Table of effective hole mass, mean nearest-neighbour distance, formation energy and effective electron mass for crystals that contain strontium

For 12 crystals that contain strontium, I calculated the effective hole mass, mean nearest-neighbour distance, formation energy and effective electron mass with PBEsol in VASP. The results are in the table below.

\begin{tabular}{lrrrr}
\hline
crystal & hole mass (mₑ) & mean nearest-neighbour distance (Å) & formation energy (eV/atom) & electron mass (mₑ) \\
\hline
SrCaTi2O6 (Imm2) & 1.78 & 2.0249 & -3.27 & 0.7 \\
BaSrHfSnO6 (P4/mmm) & 1.58 & 2.2126 & -2.92 & 0.4 \\
SrCa2N2 (P-3m1) & 1.42 & 2.4646 & -0.77 & 0.3 \\
Sr3TiSnO7 (I4mm) & 1.39 & 2.1195 & -2.82 & 0.6 \\
BaSrZrSnO6 (P4/mmm) & 1.35 & 2.2222 & -2.86 & 0.3 \\
Sr2SeSO2 (Cc) & 1.34 & 2.0162 & -1.78 & 0.7 \\
BaSrHfSnO6 (P4/nmm) & 1.24 & 2.2205 & -2.90 & 0.3 \\
BaSr3Cl8 (Pm-3m) & 1.04 & 3.0168 & -2.57 & 0.6 \\
Na4SrSe2I2 (P4/mmm) & 0.86 & 2.9191 & -1.26 & 0.3 \\
SrLaInO4 (I4mm) & 0.71 & 2.1655 & -2.59 & 0.7 \\
SrZnTeSe (R3m) & 0.45 & 2.8649 & -0.97 & 0.3 \\
Sr3SnTe4 (Pm-3m) & 0.09 & 3.2756 & -1.34 & 0.1 \\
\hline
\end{tabular}

The mean nearest-neighbour distance ranges from 2.0162 Å for Sr2SeSO2 to 3.2756 Å for Sr3SnTe4. The effective electron mass and the mean nearest-neighbour distance tend to move in opposite directions: crystals with a larger effective electron mass mostly show a smaller mean nearest-neighbour distance. This does not hold for BaSr3Cl8 and BaSrHfSnO6 (P4/nmm). The effective electron mass of BaSr3Cl8 is larger, at 0.6 mₑ against 0.3 mₑ, but its mean nearest-neighbour distance is larger, at 3.0168 Å against 2.2205 Å.